This table collects calculated distance to the site's neighbours and change in volume per atom for 14 point defects in crystals that contain indium, obtained with PBEsol in Quantum ESPRESSO 7.5.

| crystal | crystal structure | defect | mean distance to neighbours (Å) | change in volume (%) |
|---|---|---|---|---|
| LaIn5Rh | P4/mmm | Cd-doped, cell of 28 atoms | 3.2700 | -0.4 |
| In4CuAg | I422 | 25% Ge | 3.2148 | -4.1 |
| In2SbP | R3m | Pb-doped, cell of 28 atoms | 2.8139 | 1.4 |
| InAs | zinc blende | Sb-doped, cell of 32 atoms | 2.7641 | 1.4 |
| Ga4In3As5P2 | R3m | 20% Te | 2.7605 | 5.4 |
| GaIn2AsP2 | P3m1 | 25% Te | 2.7604 | 8.9 |
| AlGa3In2Sb6 | P3m1 | Ge-doped, cell of 36 atoms | 2.6774 | -0.8 |
| GaIn2As3 | I-4m2 | 25% Sn | 2.6623 | 2.4 |
| GaInCu2Se4 | I-4 | Hg-doped, cell of 32 atoms | 2.6243 | 1.2 |
| GaIn2P3 | P3m1 | 8.33% Ge | 2.5712 | 0.9 |
| NaInO2 | R-3m | 25% Pb | 2.5486 | 8.4 |
| InP | zinc blende | Sc-doped, cell of 32 atoms | 2.5375 | 0.1 |
| GaIn3As4 | R3m | 16.7% Zn | 2.4772 | -3.4 |
| InAlN2 | P3m1 | 5.56% C | 2.0692 | 0.5 |

In this table, the change in volume per atom and the distance to the site's neighbours show no clear relation.